Calculations with PBEsol in CP2K 2026.2 gave the elastic constant C12, maximum zone-centre phonon frequency without LO shift and formation energy of the 10 crystals that contain vanadium listed here.

| crystal | C12 (GPa) | max. phonon at Γ, no LO shift (cm⁻¹) | formation energy (eV/atom) |
|---|---|---|---|
| VFeBi (half-Heusler) | 95 | 251 | 0.2880 |
| VCoSn (half-Heusler) | 99 | 258 | −0.0296 |
| VNiAs (half-Heusler) | 131 | 255 | −0.1949 |
| VCoSi (half-Heusler) | 139 | 376 | −0.5730 |
| V2FeMo (Heusler) | 142 | 271 | −0.1477 |
| V2FeW (Heusler) | 150 | 277 | −0.0649 |
| VFeP (half-Heusler) | 161 | 380 | −0.7725 |
| VMoSi (half-Heusler) | 169 | 290 | 0.3582 |
| VN (rock salt) | 170 | 394 | −1.2500 |
| TaVC2 (P4/mmm) | 235 | 700 | −0.5902 |

As a tendency, the elastic constant C12 was higher for crystals with a higher maximum zone-centre phonon frequency without LO shift. One exception was VCoSi: its maximum zone-centre phonon frequency without LO shift was higher than that of V2FeW (376 cm⁻¹ against 277 cm⁻¹), yet its elastic constant C12 was lower (139 GPa against 150 GPa). Of all entries, the elastic constant C12 of TaVC2 was highest (235 GPa), and that of VFeBi was lowest (95 GPa).